Table contents: bulk modulus, transverse speed of sound and volume per atom of 11 crystals of three elements, from PET-OMAD-S calculations performed with UPET 0.3.1.

| crystal | structure | bulk modulus (GPa) | transverse speed of sound (km/s) | volume per atom (Å³) |
|---|---|---|---|---|
| Pt6SiGe2 | P-6 | 206 | 1.434 | 14.9 |
| BaRu2As2 | I4/mmm | 77 | 2.232 | 20.8 |
| TiNbB4 | P6/mmm | 245 | 6.166 | 8.7 |
| Ge4Te3Se | R3m | 40 | 2.030 | 25.5 |
| TaMoC2 | P-3m1 | 320 | 4.198 | 10.8 |
| Li6ZnS4 | P6_3mc | 40 | 2.394 | 15.8 |
| Hf5Nb2N7 | C2/m | 256 | 3.405 | 11.2 |
| TaNbN2 | P2/m | 305 | 3.275 | 10.5 |
| MgCd7Si4 | P-43m | 63 | 1.736 | 21.4 |
| KNa5Sb2 | P3m1 | 18 | 2.033 | 30.9 |
| Ga3B2P5 | R3m | 102 | 3.925 | 16.5 |

In most cases the transverse speed of sound is lower where the volume per atom is larger. Compared with Pt6SiGe2, BaRu2As2 has a larger volume per atom (20.8 Å³ against 14.9 Å³), while its transverse speed of sound is higher (2.232 km/s against 1.434 km/s).

The highest transverse speed of sound is found for TiNbB4, the lowest transverse speed of sound for Pt6SiGe2. For the subset of 3 crystals that contain niobium, the mean transverse speed of sound is 4.282 km/s. For the remaining crystals it is 2.498 km/s.